### A table of volume per atom and density for crystals of space group Pmmm

We calculated the volume per atom and density of 8 crystals of space group Pmmm with PET-OMat-S, using UPET 0.3.1, and collected the results in the table. The formula alone determines the mean atomic mass, so that column is not a result of the calculations.

```
crystal    volume per atom (Å³)  density (g/cm³)  mean atomic mass (u)
PdPtTe2                    27.4            8.427                   139
Ni2AuIr                    13.5           15.533                   127
Ti8Si7Ge                   14.9            4.542                    41
LiLaCdSb2                  26.6            6.266                   100
HfTi3                      18.6            7.178                    81
HfCoSi2                    14.1            8.644                    73
FeCoPd2                    13.6           10.032                    82
FeNiPdPt                   13.6           12.710                   104
```

The largest volume per atom in the table belongs to PdPtTe2 (27.4 Å³), the smallest to Ni2AuIr (13.5 Å³). As a rule, the larger the volume per atom, the lower the density, though not without exceptions. An exception is PdPtTe2: its volume per atom is larger than that of Ti8Si7Ge (27.4 Å³ against 14.9 Å³), yet its density is higher (8.427 g/cm³ against 4.542 g/cm³). Why is PdPtTe2 denser than Ti8Si7Ge when its atoms take up more room? Density is mean atomic mass divided by volume per atom, and the mean atomic mass of PdPtTe2 is 139 u, compared with 41 u for Ti8Si7Ge. That explains it.